Crystals that contain rubidium, calculated formation energy, band gap and density

The table below lists formation energy, band gap and density for 9 crystals that contain rubidium, calculated with PBEsol in VASP.

```
crystal              formation energy (eV/atom)  band gap (eV)  density (g/cm³)
CsRbPb2Br6 (Pmn2_1)                       −1.41           2.71             5.18
RbYCdAs2 (Cmc2_1)                         −0.69           0.78             5.43
Rb2CuBiCl6 (P-3m1)                        −1.29           1.96             3.90
Rb2Al2As2O7 (Imm2)                        −2.17           3.52             3.47
Rb2Sn2O5 (P4/mmm)                         −1.55           0.00             5.56
RbBiS2 (R-3m)                             −0.81           1.32             5.31
CsRbMnF6 (F-43m)                          −2.73           2.52             3.92
RbOs2C6 (Fd-3m)                            1.81           0.00             5.20
RbBi2 (cubic Laves)                       −0.31           0.00             7.72
```

The table shows a tendency for formation energy to be lower where band gap is larger. RbBiS2 and Rb2Sn2O5 run against this tendency. RbBiS2 has the larger band gap, 1.32 eV against 0.00 eV, yet its formation energy is higher: −0.81 eV/atom against −1.55 eV/atom. Of all entries, RbOs2C6 shows the highest formation energy and CsRbMnF6 the lowest: 1.81 eV/atom against −2.73 eV/atom.

With PBEsol, calculated band gaps tend to fall below measured values.